For this exercise we calculated the effective electron masses of 6 crystals of two elements with LDA, using SIESTA, and collected the results in the table. Each crystal structure was first relaxed with r2SCAN+D3(BJ), and the calculations started from these geometries. No calculation is behind the mean atomic mass. The formula of each crystal determines it.

| crystal | structure | mean atomic mass (u) | electron mass (mₑ) |
|---|---|---|---|
| ZrS2 | CdI2 type | 51.8 | 0.604 |
| GaSe | C2/m | 74.3 | 0.266 |
| AuCl3 | P2_1/c | 75.8 | 1.754 |
| In2Se3 | Pnma | 93.3 | 0.129 |
| CuI | P4/nmm | 95.2 | 0.202 |
| BiI | C2/m | 167.9 | 0.164 |

No crystal in the table exceeds AuCl3 in effective electron mass (1.754 mₑ), and none falls below In2Se3 (0.129 mₑ). Crystals with a higher mean atomic mass mostly have a smaller effective electron mass, although this is a tendency rather than a strict rule. Compare AuCl3 with ZrS2. Although AuCl3 has the higher mean atomic mass of the two (75.8 u against 51.8 u), its effective electron mass of 1.754 mₑ is larger than the 0.604 mₑ of ZrS2.